## Table of density, band gap and degree of spin polarisation near the Fermi level: crystals that contain lanthanum

Using the unnamed code, the density, band gap and degree of spin polarisation near the Fermi level of 9 crystals that contain lanthanum were calculated with PBE. The results are set out in the table below.

```
crystal	structure	density (g/cm³)	band gap (eV)	degree of spin polarisation (%)
KLaCr2O6	P4/mmm	5.5	0.00	99.95
La2CoSnO6	Fm-3m	7.0	0.00	84.33
La2TiCoO6	Fm-3m	6.6	0.00	82.41
La2ScFeO6	P4/mmm	6.3	0.00	77.30
BaLaCo2O6	P4/mmm	6.9	0.00	75.71
LaPrV2O6	P4/mmm	6.8	0.00	74.78
La2AlFeO6	P4/mmm	6.7	0.00	57.40
BaLaRu2O6	Fm-3m	7.4	0.00	38.56
LaNiO3	R-3c	7.1	0.00	28.67
```

Looking down the column for density, we find the highest value for BaLaRu2O6 (7.4 g/cm³) and the lowest for KLaCr2O6 (5.5 g/cm³). As a rule, though not always, the crystals whose density is higher are those whose degree of spin polarisation near the Fermi level is lower. The tendency has exceptions. One is La2CoSnO6, which has a higher density than La2AlFeO6 (7.0 g/cm³ against 6.7 g/cm³) but a degree of spin polarisation near the Fermi level of 84.33 %, higher than the 57.40 % of La2AlFeO6.